Crystals of space group P-42m that contain oxygen, calculated lattice parameter a, minimum direct gap and density

For 9 crystals of space group P-42m that contain oxygen, the lattice parameter a, minimum direct gap and density were calculated with PBE, using GPAW 26.7.0. The values are given in the table below.

```
crystal     a (Å)  minimum direct gap (eV)  density (g/cm³)
MgZn2CdO4  4.7526                      0.8             5.17
MgZn2GeO4  4.7539                      1.2             4.57
CaMgZn2O4  4.8383                      2.0             3.98
MgZn2SnO4  4.8514                      1.0             5.02
Zr2HfGeO8  5.0799                      3.9             7.08
Zr2HfTiO8  5.0856                      3.4             6.74
ZrHf2TiO8  5.0978                      3.4             7.85
ZrHf3O8    5.1007                      4.5             9.20
Zr3HfO8    5.1047                      4.2             7.03
```

Of the crystals listed, Zr3HfO8 has the largest lattice parameter a, at 5.1047 Å, and MgZn2CdO4 the smallest, at 4.7526 Å. For most entries, a larger lattice parameter a is accompanied by a larger minimum direct gap.

ZrHf2TiO8 and Zr2HfGeO8 run against this tendency. Although ZrHf2TiO8 has the larger lattice parameter a (5.0978 Å, compared with 5.0799 Å for Zr2HfGeO8), its minimum direct gap of 3.4 eV is smaller than the 3.9 eV of Zr2HfGeO8. Averaged over the 5 crystals that contain zirconium, the lattice parameter a is 5.0937 Å, and averaged over the others, 4.7991 Å.

Calculations of this kind do not show whether all of these crystals can be made, and some of them exist only on paper.